Below are the Poisson's ratio, Young's modulus and mean nearest-neighbour distance of 9 crystals that contain phosphorus. None of these numbers comes from experiment. They were all calculated in GPAW at the r2SCAN level.

| crystal | structure | Poisson's ratio | Young's modulus (GPa) | mean nearest-neighbour distance (Å) |
|---|---|---|---|---|
| BP | wurtzite | 0.12 | 389.2 | 1.96 |
| AlGaSbP | Pmm2 | 0.25 | 104.1 | 2.47 |
| Al4SbP3 | P-43m | 0.26 | 114.5 | 2.43 |
| Al4AsP3 | Pm | 0.27 | 122.1 | 2.38 |
| Zn3Al3As2PS3 | Cm | 0.27 | 106.2 | 2.35 |
| In3AsP2 | Imm2 | 0.29 | 84.4 | 2.57 |
| AlP | rock salt | 0.29 | 144.1 | 2.53 |
| In2CdSnAs2P2 | Fmm2 | 0.29 | 78.3 | 2.57 |
| Cd2SnPbP4 | I-4 | 0.29 | 75.6 | 2.55 |

The Poisson's ratio and the mean nearest-neighbour distance tend to rise together in this table. A crystal with a higher Poisson's ratio will most often have a larger mean nearest-neighbour distance. A few may break the pattern. Not every pair follows the trend. For Zn3Al3As2PS3 the Poisson's ratio is 0.27 and the mean nearest-neighbour distance is 2.35 Å. For AlGaSbP they are 0.25 and 2.47 Å. So Zn3Al3As2PS3 has the higher Poisson's ratio, but its mean nearest-neighbour distance is smaller.